**Computed formation energy and density of states near the Fermi level across crystals that contain nitrogen**

We calculated the formation energy and density of states near the Fermi level for 21 crystals that contain nitrogen using PBEsol in VASP 6.6.1, and the results are gathered in the table. No calculation is behind the mean atomic mass. It is fixed by the composition given in the formula.

```
crystal            formation energy (eV/atom)  DOS within 0.2 eV of the Fermi level (states/eV per atom)  mean atomic mass (u)
B5P2N3 (R3m)                          −0.5227                                                      0.060                    16
YSc2B2N5 (Immm)                       −0.4908                                                      0.174                    27
GaSiN2 (P6_3/mmc)                     −0.0192                                                      0.414                    31
Li2NbOsN6 (R-3)                        0.2922                                                      0.593                    38
Mg4OsN4 (P-43m)                        0.0834                                                      0.599                    38
NbV2N3 (P-3m1)                        −1.1743                                                      0.720                    39
NbV2N3 (P-6)                          −1.2495                                                      0.281                    39
V4Fe4N (Imm2)                         −0.2523                                                      1.083                    49
Ga3AsN2 (P3m1)                        −0.2193                                                      0.139                    52
Ti2TaNbN4 (Pmm2)                      −1.5989                                                      0.390                    53
HfV2N3 (I4/mmm)                       −1.4127                                                      0.611                    54
AlWN2 (R-3m)                          −0.8199                                                      0.246                    60
Hf2Ti2NbN5 (Imm2)                     −1.8047                                                      0.420                    62
HfVN2 (R3m)                           −1.2487                                                      0.654                    64
ZrWMo2N4 (P-3m1)                      −0.7833                                                      0.376                    65
ZrTiW2N4 (Pmm2)                       −1.0054                                                      0.480                    70
AlW2N3 (Immm)                         −0.6007                                                      0.258                    73
HfTaVN3 (P-6)                         −1.3098                                                      0.342                    75
Hf3Nb2CN4 (R-3m)                      −1.5708                                                      0.341                    79
AlIn2Sb2N (P3m1)                       0.0734                                                      0.216                    86
Lu3N2 (R-3m)                          −1.5190                                                      0.527                   111
```

At 1.083 states/eV per atom, V4Fe4N tops the table in density of states near the Fermi level, while B5P2N3 sits at the bottom with 0.060 states/eV per atom. Knowing the density of states near the Fermi level of a crystal here tells you little about its formation energy, because the two do not track each other in any clear way.

Calculations of this kind do not tell whether all of these crystals can be made, and some of them exist only on paper.